## Computed formation energy and density for crystals of space group R-3m

Using VASP at the PBEsol level, I obtained the formation energy and density of 11 crystals of space group R-3m, as listed below. The mean atomic mass is not a result of my calculations. It follows directly from the formula.

\begin{tabular}{lrrr}
\hline
crystal & formation energy (eV/atom) & mean atomic mass (u) & density (g/cm³) \\
\hline
MgCrO2 & -1.8945 & 27.07 & 5.0 \\
NbB2 & -0.6939 & 38.18 & 6.5 \\
Nb3V2N5 & -1.1791 & 45.06 & 7.7 \\
LuZr2B6 & -0.9782 & 46.92 & 7.6 \\
TiTa2B6 & -0.8800 & 52.74 & 9.9 \\
Sc2AlGa3 & -0.5643 & 54.34 & 5.3 \\
Ca6MgTl & -0.1080 & 58.64 & 2.9 \\
Zr2TeS3 & -1.3873 & 67.70 & 4.6 \\
Zr3HfSe8 & -1.0845 & 90.33 & 7.1 \\
MnZnTe2 & -0.0673 & 93.88 & 7.0 \\
CeIr3 & -0.5538 & 179.19 & 17.0 \\
\hline
\end{tabular}

The density ranges from 2.9 g/cm³ for Ca6MgTl up to 17.0 g/cm³ for CeIr3. The density and the mean atomic mass do not appear to be related in any clear way here.